The table gives surface energy and mean nearest-neighbour distance for 9 films that contain hafnium, calculated with MACE-MPA-0 in MACE.

| crystal | crystal structure | film | surface energy (J/m²) | mean nearest-neighbour distance (Å) |
|---|---|---|---|---|
| HfNbO4(010) | Pmmn | 7.2 Å | 0.8 | 1.9974 |
| HfO2(100) | Pca2_1 | 7.9 Å | 1.0 | 2.0074 |
| ZrHfO4(100) | I-4m2 | 6.0 Å | 0.9 | 2.0115 |
| HfTi5N6(100) | C2/m | 13.6 Å | 2.5 | 2.0813 |
| HfMoN2(11-20) | P-6m2 | 9.1 Å | 1.1 | 2.0836 |
| Hf4N3(11-20) | R3m | 8.0 Å | 2.0 | 2.1380 |
| BaSrZrHfO6(100) | I-4 | 8.8 Å | 1.1 | 2.1507 |
| ZrHfSi4(100) | Pmma | 5.5 Å | 1.9 | 2.5197 |
| HfRe2(10-10) | P6_3/mmc | 4.5 Å | 2.7 | 2.6463 |

The surface energy ranges from 0.8 J/m² for HfNbO4(010) to 2.7 J/m² for HfRe2(10-10). The tendency is for the mean nearest-neighbour distance to be larger in crystals whose surface energy is higher. HfTi5N6(100) goes against this. Its surface energy is higher than that of BaSrZrHfO6(100) (2.5 J/m² against 1.1 J/m²), yet its mean nearest-neighbour distance is smaller (2.0813 Å against 2.1507 Å).